Band gaps of crystals of four elements

We calculated the band gaps of 10 crystals of four elements. The method was HSE06, and the runs were done in the unnamed code. One point on the geometry. The structures come from an earlier relaxation with PBEsol. The mean atomic mass is not a calculated result. It follows directly from the formula.

| crystal | structure | mean atomic mass (u) | band gap (eV) |
|---|---|---|---|
| KLaTi2O6 | I-42m | 37.0 | 3.48 |
| Ba2ScTaO6 | P4/mmm | 59.7 | 2.44 |
| LiAuRe2O8 | I-4 | 58.7 | 2.42 |
| Sc4AlGaN6 | C2/m | 30.0 | 1.81 |
| Sn2Pb6Se5S3 | Pm | 123.2 | 0.29 |
| AlFe2BiO6 | R3 | 44.4 | 0.00 |
| Zr2Hf2TiSe10 | R-3m | 91.8 | 0.00 |
| In2CdSnO6 | P-6m2 | 55.7 | 0.00 |
| Zn2CdCo6Si3 | Cmmm | 56.8 | 0.00 |
| Zn3Ge2As2O2 | I4/mmm | 58.1 | 0.00 |

The band gap and the mean atomic mass do not track each other here. Knowing one tells you little about the other.

Whether all of these crystals can be made is a separate question. Calculations like these do not answer it. Some of the crystals exist only on paper.